The table holds 7 crystals that contain tin. It lists their mean nearest-neighbour distances. The unnamed code was used to compute these with r2SCAN+D3(BJ)-ATM. The column for mean atomic mass needs no calculation. It follows directly from the formula.

| crystal | structure | mean nearest-neighbour distance (Å) | mean atomic mass (u) |
|---|---|---|---|
| Ag5Sn | R32 | 2.9285 | 110 |
| SnTeS | P4_2mc | 2.5631 | 93 |
| Cd2GeSnAs4 | I-4 | 2.5109 | 89 |
| Cu2ZnSnSe4 | I-4 | 2.4291 | 78 |
| W3SnS8 | Imm2 | 2.4275 | 77 |
| CdSn2O3 | C2/m | 2.1541 | 66 |
| Sc2CdSnO6 | P-6m2 | 2.0382 | 42 |

By mean atomic mass and by mean nearest-neighbour distance, the crystals line up the same way. There is no exception in this table. The largest mean nearest-neighbour distance belongs to Ag5Sn, with 2.9285 Å. The smallest belongs to Sc2CdSnO6, with 2.0382 Å.